Calculated formation energy and band gap for crystals of space group P1

What follows is a table of formation energy and band gap for 11 crystals of space group P1, computed with LDA in GPAW.

| crystal | formation energy (eV/atom) | band gap (eV) |
|---|---|---|
| CsZnBAsPO8 | -2.20 | 4.055 |
| Cs2Zn2B2As3PO16 | -2.04 | 3.827 |
| HfSi2GeN4O2 | -1.68 | 3.519 |
| SrCa3Zn2W2O12 | -2.83 | 3.017 |
| Sr3CaZn2W2O12 | -2.83 | 2.965 |
| Mg3ZnTeSe3 | -0.99 | 1.665 |
| SiGe3Se4S4 | -0.37 | 1.279 |
| Al6GaBP8 | -0.48 | 1.198 |
| GaSiGe2 | 0.17 | 0.000 |
| FeCoPdPtB4 | -0.26 | 0.000 |
| Al2In4B2Sb3As5 | 0.03 | 0.000 |

Averaged over the 5 crystals that contain oxygen, the formation energy is -2.32 eV/atom. For the remaining crystals the mean is -0.32 eV/atom. The formation energy and the band gap mostly move in opposite directions here, with a higher formation energy usually meaning a smaller band gap. The tendency does not hold for Cs2Zn2B2As3PO16 and Sr3CaZn2W2O12. Although Cs2Zn2B2As3PO16 has a higher formation energy (-2.04 eV/atom against -2.83 eV/atom), its band gap (3.827 eV) is larger than that of Sr3CaZn2W2O12 (2.965 eV).